Electron affinity, minimum direct gap and ionisation energy across films that contain magnesium

This section reports the electron affinity, minimum direct gap and ionisation energy of 12 films that contain magnesium. The values were computed at the LDA level using SIESTA. Structural relaxation preceded these calculations and was done with PBEsol.

<table>
<tr><th>crystal</th><th>crystal structure</th><th>film</th><th>electron affinity (eV)</th><th>minimum direct gap (eV)</th><th>ionisation energy (eV)</th></tr>
<tr><td>MgCdF4(100)</td><td>Cmmm</td><td>13.9 Å</td><td>5.55</td><td>2.9</td><td>8.448</td></tr>
<tr><td>MgGaInO4(11-20)</td><td>R3m</td><td>8.4 Å</td><td>4.45</td><td>1.8</td><td>6.206</td></tr>
<tr><td>MgCdSe2(11-20)</td><td>P3m1</td><td>10.7 Å</td><td>4.24</td><td>1.9</td><td>6.168</td></tr>
<tr><td>Mg2Zn3CdO6(10-10)</td><td>P31m</td><td>9.9 Å</td><td>4.19</td><td>1.7</td><td>5.844</td></tr>
<tr><td>MgGeN2(100)</td><td>Pna2_1</td><td>13.7 Å</td><td>3.51</td><td>1.5</td><td>4.936</td></tr>
<tr><td>Mg5TeS4(100)</td><td>I-4m2</td><td>8.3 Å</td><td>3.36</td><td>1.9</td><td>5.246</td></tr>
<tr><td>MgF2(110)</td><td>–</td><td>10 Å, F at the surface</td><td>3.31</td><td>5.7</td><td>8.966</td></tr>
<tr><td>MgZnO2(001)</td><td>I4_1/amd</td><td>8.5 Å</td><td>3.27</td><td>2.9</td><td>4.873</td></tr>
<tr><td>MgTe(11-20)</td><td>wurtzite</td><td>4.6 Å</td><td>3.04</td><td>3.2</td><td>6.135</td></tr>
<tr><td>Mg4ZnO5(010)</td><td>Immm</td><td>4.2 Å</td><td>2.27</td><td>2.9</td><td>5.216</td></tr>
<tr><td>Mg5ZnO6(010)</td><td>Cmmm</td><td>6.3 Å</td><td>2.05</td><td>3.5</td><td>4.673</td></tr>
<tr><td>MgGeO3(0001)</td><td>R-3</td><td>4.6 Å</td><td>1.63</td><td>3.7</td><td>5.138</td></tr>
</table>

Where the minimum direct gap is larger, the electron affinity is mostly smaller. The tendency does not hold for MgCdF4(100) and MgGeN2(100). Of the two, MgCdF4(100) has the larger minimum direct gap, at 2.9 eV compared with 1.5 eV. Its electron affinity, however, is larger: 5.55 eV compared with 3.51 eV. MgF2(110) and Mg4ZnO5(010) form a second exception. MgF2(110) has the larger minimum direct gap of the two, at 5.7 eV against 2.9 eV. Its electron affinity, however, is larger than that of Mg4ZnO5(010), at 3.31 eV against 2.27 eV. The minimum direct gap ranges from 1.5 eV for MgGeN2(100) to 5.7 eV for MgF2(110).